What follows is a table of 10 crystals that contain nickel. For each, the minimum optical phonon frequency, maximum zone-centre phonon frequency without LO shift and Poisson's ratio come from calculations with MACE-MPA-0, carried out in MACE 0.3.16.

| crystal | structure | min. optical phonon at Γ (cm⁻¹) | max. phonon at Γ, no LO shift (cm⁻¹) | Poisson's ratio |
|---|---|---|---|---|
| Sr3NiO4 | Pm-3m | −230 | 350.8 | 0.212 |
| Al8CoNi4Ag | P2/m | 109 | 360.1 | 0.269 |
| FeCo2Ni4Pd | P-4m2 | 129 | 241.4 | 0.289 |
| Fe4NiPd2Pt | C2/m | 71 | 246.9 | 0.314 |
| Ni2SbAs | P-6m2 | 117 | 260.4 | 0.316 |
| Ni3Cu3Sn2 | Amm2 | 83 | 216.8 | 0.333 |
| NiPd3Ge4 | Pm | 78 | 224.0 | 0.340 |
| Ni4BiAs3 | Pmm2 | 41 | 257.5 | 0.351 |
| InCo2Ni | Cmmm | −68 | 262.6 | 0.352 |
| CoNi4Si10 | C2/m | 97 | 342.6 | 0.355 |

The highest Poisson's ratio belongs to CoNi4Si10 (0.355), while Sr3NiO4 has the lowest (0.212). The Poisson's ratio does not appear to follow the maximum zone-centre phonon frequency without LO shift in any clear way for this set of crystals. The table gives the phonon frequencies of the structure. Where a frequency appears with a minus sign, it is in fact imaginary, and the structure in this form is unstable.